UPET was used with PET-MAD-S 1.6 to calculate the bulk modulus, maximum zone-centre phonon frequency without LO shift and volume per atom of the 13 crystals that contain hafnium tabulated below.

```
crystal         structure  bulk modulus (GPa)  max. phonon at Γ, no LO shift (cm⁻¹)  volume per atom (Å³)
ZrHf2TiN4              Cm              222.07                                   559                  11.3
Hf3Ta2NbC6           C2/m              242.49                                   668                  11.7
Hf5CN4               C2/m              224.09                                   609                  11.8
HfNbC2              P-6m2              227.83                                   680                  11.9
HfWO4              P2_1/c              256.66                                   704                  11.9
ZrHfAl4C5             R3m              177.37                                   844                  11.9
HfTa2Si6             C222              158.90                                   382                  14.8
HfTiSi4              Amm2              130.39                                   459                  15.1
Zr2HfTiSi8             Cm              125.94                                   451                  16.0
Zr5Hf3Si8              Pm              132.12                                   405                  17.4
HfPtSi       half-Heusler              174.06                                   280                  18.6
Ca3Hf3Ge2C2         P-4m2               93.60                                   679                  19.5
Hf2W                 Cmmm              115.15                                   161                  19.7
```

On the whole, bulk modulus and volume per atom move in opposite directions: where the bulk modulus is higher, the volume per atom tends to be smaller. One counter-example is HfWO4, whose bulk modulus of 256.66 GPa is higher than the 222.07 GPa of ZrHf2TiN4. Even so, its volume per atom is larger, at 11.9 Å³ compared with 11.3 Å³. Across the set, bulk modulus ranges from 93.60 GPa for Ca3Hf3Ge2C2 to 256.66 GPa for HfWO4. For ZrHfAl4C5 and HfPtSi, the bulk modulus is much the same, 177.37 GPa as against 174.06 GPa. The volume per atom is not: 11.9 Å³ for ZrHfAl4C5 and 18.6 Å³ for HfPtSi. Splitting the table, the 5 crystals that contain silicon average 144.28 GPa in bulk modulus, and the remainder 194.91 GPa.